The table lists the minimum optical phonon frequency and volume per atom of 9 crystals of two elements, calculated with BLYP in SIESTA.

```
crystal	structure	min. optical phonon at Γ (cm⁻¹)	volume per atom (Å³)
MoP	WC type	350	15.428
Si5C3	P-43m	264	13.418
NbMo	Cmmm	170	17.524
Ti3Cu	Cu3Au type	136	16.117
MgTi3	Cu3Au type	123	18.388
Hf2Rh	I4/mcm	70	20.316
TiO2	P4_2/nmc	52	10.624
V3Si	Pm-3n	35	13.590
Ta3Ga	Pm-3n	-48	18.082
```

The values show no clear connection between volume per atom and minimum optical phonon frequency. The highest minimum optical phonon frequency in the table is that of MoP, 350 cm⁻¹, and the lowest is that of Ta3Ga, -48 cm⁻¹. A negative number in the column of phonon frequencies stands for an imaginary frequency. Such a frequency means that this form of the structure is not stable.